## On the electron affinity and band gap of sheets that contain selenium

The table lists electron affinity and band gap for 16 sheets that contain selenium, calculated with PBEsol+D3(BJ) in GPAW. Relaxation of the structures was done earlier with PBE+D3(BJ).

| crystal | form | electron affinity (eV) | band gap (eV) |
|---|---|---|---|
| Bi2TeSe2 | 2 layers | 4.65 | 0.695 |
| Ga2SeS | 4 layers | 4.14 | 1.368 |
| BiSb3Te5Se | 2 layers | 4.29 | 0.383 |
| GaSe | single layer | 3.64 | 2.009 |
| GeSn2Se6 | single layer | 5.50 | 0.312 |
| Bi2Sb4Te3Se6 | single layer | 4.52 | 0.838 |
| Ga3Te2Se | 2 layers | 3.83 | 1.244 |
| GeAsSe | 2 layers | 3.77 | 1.588 |
| Bi2Se2S | single layer | 4.85 | 0.965 |
| Bi2Sb4Te6Se3 | 2 layers | 4.31 | 0.462 |
| BiSbSe3 | 2 layers | 4.87 | 0.364 |
| InSe | turned 180°, Se over Se | 4.42 | 1.158 |
| Sb2Te2Se | 3 layers | 4.51 | 0.221 |
| Sb4Se3S3 | single layer | 5.05 | 0.530 |
| SnSe2 | 3 layers | 5.34 | 0.593 |
| Sb2Se3 | 2 layers | 5.01 | 0.223 |

Crystals whose electron affinity is larger tend to have a smaller band gap. One case against the tendency is SnSe2 versus Sb2Te2Se: electron affinity 5.34 eV against 4.51 eV, but band gap 0.593 eV against 0.221 eV, so the band gap of SnSe2 is larger.